Results for crystals that contain aluminium: minimum optical phonon frequency, longitudinal speed of sound and formation energy

I computed the minimum optical phonon frequency, longitudinal speed of sound and formation energy of 7 crystals that contain aluminium at the MACE-MPA-0 level with MACE 0.3.16, and the table below summarizes the values.

```
crystal             min. optical phonon at Γ (cm⁻¹)  longitudinal speed of sound (km/s)  formation energy (eV/atom)
AlAgPt2Mo12 (P2/m)                               39                                5.79                     -0.0120
Al2Ni2Cu3Pt3 (Pm)                                58                                4.58                     -0.2555
Zn2Al5 (C2/m)                                    65                                5.08                      0.0204
Al2CuAg (P3m1)                                   70                                4.60                     -0.0194
Ga3AlN4 (R-3m)                                   94                                7.61                     -0.3242
ScAl3Cd2O8 (R-3m)                               121                                7.02                     -2.6509
VAlN2 (P-4m2)                                   183                                7.27                     -0.9558
```

I obtain the highest minimum optical phonon frequency for VAlN2, with 183 cm⁻¹, and the lowest for AlAgPt2Mo12, with 39 cm⁻¹. Crystals with a higher formation energy tend to have a lower minimum optical phonon frequency, although the trend is not without exceptions. For Zn2Al5 and AlAgPt2Mo12, the trend is reversed: Zn2Al5 has the higher formation energy of the two (0.0204 eV/atom and -0.0120 eV/atom), but the minimum optical phonon frequency of Zn2Al5 (65 cm⁻¹) is higher than that of AlAgPt2Mo12 (39 cm⁻¹). Whether all of these crystals can be prepared is not something these calculations show. Several exist only as hypothetical structures.